Exercise: band gap and density for a set of crystals that contain magnesium

For this exercise we take 11 crystals that contain magnesium and tabulate their band gap and density. Every value was calculated with WC, using SIESTA 5.4.2.

| crystal | band gap (eV) | density (g/cm³) |
|---|---|---|
| MgAuSn (half-Heusler) | 0.0 | 8.40 |
| Mg3SeO2 (P-3m1) | 0.0 | 3.91 |
| MgIn2Sb (Cm) | 0.0 | 5.99 |
| Mg2ZrSnO6 (P4/mmm) | 0.7 | 4.43 |
| MgZn2O3 (I-4m2) | 1.5 | 4.72 |
| MgCdTe2 (I-42d) | 1.6 | 4.76 |
| Mg5Cd3Se8 (P222) | 1.8 | 4.19 |
| MgTe (zinc blende) | 2.4 | 3.71 |
| Mg2SeS (P3m1) | 2.6 | 2.66 |
| MgH2 (Pbcn) | 3.4 | 1.47 |
| LiMgF3 (cubic perovskite) | 5.9 | 2.48 |

As a general tendency, where the band gap is larger, the density is lower. Compare MgCdTe2 with Mg3SeO2. The band gap of MgCdTe2 is larger (1.6 eV against 0.0 eV), while its density is higher (4.76 g/cm³ against 3.91 g/cm³).